**Exercise: comparing density of states near the Fermi level and Fermi velocity across crystals of two elements**

Let us work through a set of 12 crystals of two elements. Their density of states near the Fermi level and Fermi velocity were calculated with FLEUR at the PBE level and are listed below. The structures used here were relaxed beforehand with PBEsol. The mean atomic mass is not a result of the calculations. It follows directly from the chemical formula.

| crystal | structure | DOS within 0.2 eV of the Fermi level (states/eV per atom) | mean Fermi velocity (×10⁵ m/s) | mean atomic mass (u) |
|---|---|---|---|---|
| CoPt | Pmma | 1.02 | 3.21 | 127 |
| InSb | I-4m2 | 0.41 | 12.01 | 118 |
| In2Se | I4/mmm | 0.20 | 5.68 | 103 |
| TiPd2 | I4/mmm | 0.68 | 3.31 | 87 |
| Al3Ir | Cu3Au type | 0.27 | 9.38 | 68 |
| FeCo3 | P4/mmm | 1.04 | 3.21 | 58 |
| LiAg | I4_1/amd | 0.32 | 8.91 | 57 |
| CrNi3 | Fm-3m | 1.09 | 2.02 | 57 |
| VNi2 | Immm | 0.85 | 3.52 | 56 |
| MoN | wurtzite | 0.63 | 3.41 | 55 |
| AlNi | R-3m | 0.39 | 6.40 | 43 |
| LiO | P4_2/mmc | 0.38 | 4.34 | 11 |

As a rule, a higher Fermi velocity tends to come with a lower density of states near the Fermi level in this table, though not in every case. An exception appears with InSb and In2Se. Although InSb has the higher Fermi velocity (12.01 ×10⁵ m/s against 5.68 ×10⁵ m/s), its density of states near the Fermi level of 0.41 states/eV per atom is higher than the 0.20 states/eV per atom of In2Se. The density of states near the Fermi level ranges from 0.20 states/eV per atom for In2Se up to 1.09 states/eV per atom for CrNi3.